The table below gives the mean nearest-neighbour distance and minimum direct gap of 15 crystals of space group Cmmm that contain oxygen, as calculated with PBEsol in VASP.

```
crystal	mean nearest-neighbour distance (Å)	minimum direct gap (eV)
ZrTeO4	2.1129	1.67
ZrTi2GeO8	1.9401	1.87
Ba3ZrSn2O9	2.2328	2.51
ZrSn2Pb3O9	2.1709	2.59
HfTeO4	2.0954	1.74
MgAs2O6	1.8194	0.22
SiSn3O8	1.9100	1.22
TiSeO4	1.9739	1.15
Sr3HfSn2O9	2.1965	2.93
W2MoO9	1.9006	1.00
Ge3PbO8	1.9202	0.27
SiSn2PbO8	1.9276	0.18
Hf2GeSnO8	1.9777	1.93
SiTeO4	1.8658	0.83
TiTeO4	2.0011	0.87
```

In general, a larger mean nearest-neighbour distance is accompanied by a larger minimum direct gap, though the relation is not strict. Compare ZrTeO4 and Hf2GeSnO8: the mean nearest-neighbour distance is larger for ZrTeO4 (2.1129 Å against 1.9777 Å), whereas the minimum direct gap of ZrTeO4 is smaller (1.67 eV against 1.93 eV). This does not follow the tendency.